In this table, 8 crystals that contain sulfur appear with their formation energy, volume per atom, band gap and density. None of the numbers were measured. All were calculated with RPBE in GPAW 26.7.0.

\begin{tabular}{lrrrrr}
\hline
crystal & structure & formation energy (eV/atom) & volume per atom (Å³) & band gap (eV) & density (g/cm³) \\
\hline
ZnBeS2 & P-4m2 & -0.854 & 17.8 & 3.233 & 3.24 \\
ZnS & wurtzite & -0.778 & 20.9 & 2.086 & 3.87 \\
Zr3Te2S & R32 & -0.992 & 22.6 & 0.000 & 6.88 \\
Ge4TeS3 & Pm-3m & -0.035 & 22.7 & 0.000 & 4.70 \\
CdZnS2 & P-4m2 & -0.696 & 23.8 & 1.427 & 4.23 \\
Zn3TeSeS & P3m1 & -0.609 & 25.2 & 0.412 & 4.78 \\
Ge4Te3S & Pm-3m & -0.012 & 26.2 & 0.000 & 5.58 \\
Hg3TeSeS & P3m1 & -0.068 & 32.8 & 0.000 & 7.09 \\
\hline
\end{tabular}

Of all entries, Ge4Te3S has the highest formation energy (−0.012 eV/atom) and Zr3Te2S the lowest (−0.992 eV/atom). A higher formation energy usually goes with a larger volume per atom in this table, with some exceptions. Not every pair follows this. Ge4TeS3 has a higher formation energy than Zn3TeSeS, −0.035 eV/atom against −0.609 eV/atom, yet its volume per atom is smaller: 22.7 Å³ against 25.2 Å³. The 4 crystals that contain zinc have a mean formation energy of −0.734 eV/atom. For the others, the mean is −0.277 eV/atom.